Table of density of states near the Fermi level and work function for films with (11-20) faces

Below are the density of states near the Fermi level and work function for 7 films with (11-20) faces. I obtained every value from rSCAN calculations run in GPAW. I did not relax the structures in this step. They come from an earlier relaxation with PBEsol.

| crystal | crystal structure | film | DOS within 0.2 eV of the Fermi level (states/eV per atom) | work function (eV) |
|---|---|---|---|---|
| AlB2(11-20) | P6/mmm | 7.5 Å | 0.158 | 5.0 |
| TaB2(11-20) | P6/mmm | 6.2 Å | 0.195 | 4.9 |
| AlWN2(11-20) | P3m1 | 4.5 Å | 0.221 | 3.3 |
| TiNbC2(11-20) | R-3m | 7.7 Å | 0.326 | 3.9 |
| CdSnAs2(11-20) | R-3m | 7.9 Å | 0.440 | 4.8 |
| Co2NiSiGe(11-20) | P3m1 | 3.8 Å | 0.932 | 4.8 |
| Cu2SeBr(11-20) | R3m | 5.8 Å | 0.941 | 5.9 |

Of the crystals in the table, Cu2SeBr(11-20) has the highest density of states near the Fermi level (0.941 states/eV per atom) and AlB2(11-20) the lowest density of states near the Fermi level (0.158 states/eV per atom). As far as these results go, there is no clear link between density of states near the Fermi level and work function. I compared Co2NiSiGe(11-20) and Cu2SeBr(11-20), whose density of states near the Fermi level is almost the same at 0.932 states/eV per atom and 0.941 states/eV per atom. Their work function, however, is clearly different, 4.8 eV for the first and 5.9 eV for the second.